## Films with (100) faces that contain phosphorus and their calculated mean nearest-neighbour distance and surface energy

We consider 7 films with (100) faces that contain phosphorus. Their mean nearest-neighbour distance and surface energy, given in the table, are results of SevenNet-l3i5 calculations carried out in SevenNet.

| crystal | crystal structure | film | mean nearest-neighbour distance (Å) | surface energy (J/m²) |
|---|---|---|---|---|
| MnCo2WP2(100) | Pmn2_1 | 5.3 Å | 2.2482 | 2.0 |
| CoP(100) | Pnma | 5.0 Å | 2.2134 | 1.9 |
| MoP2(100) | C2/m | 7.4 Å | 2.3982 | 1.3 |
| CaCo2P2(100) | I4/mmm | 5.7 Å | 2.3045 | 1.2 |
| Ga3AsP2(100) | I-4m2 | 5.8 Å | 2.3748 | 0.7 |
| AlGa2In3P6(100) | C2 | 6.0 Å | 2.4090 | 0.7 |
| SrSnP(100) | P4/nmm | 4.3 Å | 2.6055 | 0.5 |

A higher surface energy is generally accompanied by a smaller mean nearest-neighbour distance in this table. One exception is MnCo2WP2(100). Its surface energy of 2.0 J/m² exceeds the 1.9 J/m² of CoP(100), while its mean nearest-neighbour distance, at 2.2482 Å, is larger than that of CoP(100), at 2.2134 Å. The largest mean nearest-neighbour distance in the table belongs to SrSnP(100) (2.6055 Å), the smallest to CoP(100) (2.2134 Å).